## Density, Fermi velocity and volume per atom of crystals of three elements

This page lists the density, Fermi velocity and volume per atom of 9 crystals of three elements. I calculated all values with PBE+D3(BJ) in VASP.

| crystal | structure | density (g/cm³) | mean Fermi velocity (×10⁵ m/s) | volume per atom (Å³) |
|---|---|---|---|---|
| LiCuF2 | P4/mmm | 4.276 | 2.0 | 10.5 |
| NaCuF2 | P4/mmm | 4.340 | 1.8 | 11.9 |
| AlAuO2 | P3m1 | 8.338 | 1.3 | 12.7 |
| ScAuO2 | P4mm | 8.304 | 2.2 | 13.7 |
| Si2GeC | P3m1 | 3.884 | 5.4 | 15.1 |
| NiTeSe | P3m1 | 7.572 | 5.6 | 19.4 |
| HfSbCl | P3m1 | 8.046 | 4.0 | 23.1 |
| GaAuSe2 | P3m1 | 7.599 | 2.6 | 23.2 |
| In2SbAs | P4mm | 6.919 | 5.5 | 25.6 |

I see a general tendency for a larger volume per atom to go with a higher Fermi velocity. One case against the trend: for AlAuO2 the volume per atom is 12.7 Å³ and the Fermi velocity is 1.3 ×10⁵ m/s, for LiCuF2 the volume per atom is 10.5 Å³ and the Fermi velocity is 2.0 ×10⁵ m/s. The larger volume per atom here comes with the lower Fermi velocity. A further case is GaAuSe2 compared with Si2GeC. Its volume per atom is larger (23.2 Å³ versus 15.1 Å³), and still the Fermi velocity comes out lower for GaAuSe2, at 2.6 ×10⁵ m/s against 5.4 ×10⁵ m/s for Si2GeC. For the crystals that contain gold, 3 in all, the Fermi velocity averages 2.0 ×10⁵ m/s. For the remaining ones it averages 4.0 ×10⁵ m/s. The highest Fermi velocity in the table belongs to NiTeSe (5.6 ×10⁵ m/s), the lowest to AlAuO2 (1.3 ×10⁵ m/s).